## Crystals with the wurtzite structure: density, volume per atom and band gap

The table lists 8 crystals with the wurtzite structure with their density, volume per atom and band gap. All values were calculated with HISS in the unnamed code.

| crystal | density (g/cm³) | volume per atom (Å³) | band gap (eV) |
|---|---|---|---|
| BN | 3.6 | 5.764 | 7.28 |
| BeO | 3.1 | 6.760 | 11.00 |
| GaN | 6.2 | 11.137 | 4.23 |
| BP | 3.0 | 11.460 | 1.97 |
| BAs | 5.3 | 13.393 | 2.06 |
| CdO | 6.7 | 15.998 | 1.88 |
| GaAs | 5.4 | 22.438 | 1.76 |
| HgSe | 8.0 | 28.847 | 0.21 |

The density ranges from 3.0 g/cm³ for BP to 8.0 g/cm³ for HgSe. In most cases, the crystal with the larger volume per atom also has the higher density. Some pairs break this pattern. BP and BN form an exception. The volume per atom of BP is 11.460 Å³, against 5.764 Å³ for BN. The density of BP is 3.0 g/cm³, which is lower than the 3.6 g/cm³ of BN. Density is the mean atomic mass divided by the volume per atom. With mass in u and volume in Å³, the quotient is multiplied by 1.6605 to give g/cm³. Consider the series BN 3.6 g/cm³, BP 3.0 g/cm³, BAs 5.3 g/cm³. One element moves down its group, but the density shows no steady trend. The mean density is 4.0 g/cm³ for the 3 crystals that contain boron. It is 5.9 g/cm³ for the remaining crystals.